This data set lists the density of states near the Fermi level and maximum atomic spin moment of 12 films with (11-20) faces, all calculated with PBEsol in VASP. The calculations start from crystal structures that had previously been relaxed with PBE.

\begin{tabular}{lrrrr}
\hline
crystal & crystal structure & film & DOS within 0.2 eV of the Fermi level (states/eV per atom) & max. spin moment of an atom (μB) \\
\hline
Al3Ni2Pt2Ru3(11-20) & – & 8 Å, Ru at the surface & 0.80 & 0.0 \\
CdNiSe2(11-20) & R3m & 4.1 Å & 0.75 & 0.4 \\
TiIn(11-20) & WC type & 7.7 Å & 1.21 & 0.7 \\
NiPd(11-20) & R-3m & 8.1 Å & 1.77 & 0.9 \\
KTiS2(11-20) & R-3m & 7.3 Å & 0.50 & 0.9 \\
CoNiRu(11-20) & P3m1 & 5.2 Å & 1.73 & 1.8 \\
CoAg(11-20) & R-3m & 9.5 Å & 1.19 & 1.9 \\
Co2Pt3Ir(11-20) & – & 8 Å, Ir at the surface & 1.35 & 1.9 \\
CoRh(11-20) & WC type & 8.0 Å & 1.47 & 2.1 \\
FeSb(11-20) & NiAs type & 8.0 Å & 1.36 & 2.3 \\
FeCuSe2(11-20) & P3m1 & 3.9 Å & 1.00 & 2.8 \\
CrNiTeSe(11-20) & – & 8 Å, Se at the surface & 0.74 & 3.3 \\
\hline
\end{tabular}

The maximum atomic spin moments do not follow the densities of states near the Fermi level in any clear way across this set. The maximum atomic spin moment ranges from 0.0 μB for Al3Ni2Pt2Ru3(11-20) up to 3.3 μB for CrNiTeSe(11-20). Although the density of states near the Fermi level of CdNiSe2(11-20) is close to that of CrNiTeSe(11-20), at 0.75 states/eV per atom compared with 0.74 states/eV per atom, the two crystals have clearly different maximum atomic spin moments, 0.4 μB for CdNiSe2(11-20) and 3.3 μB for CrNiTeSe(11-20).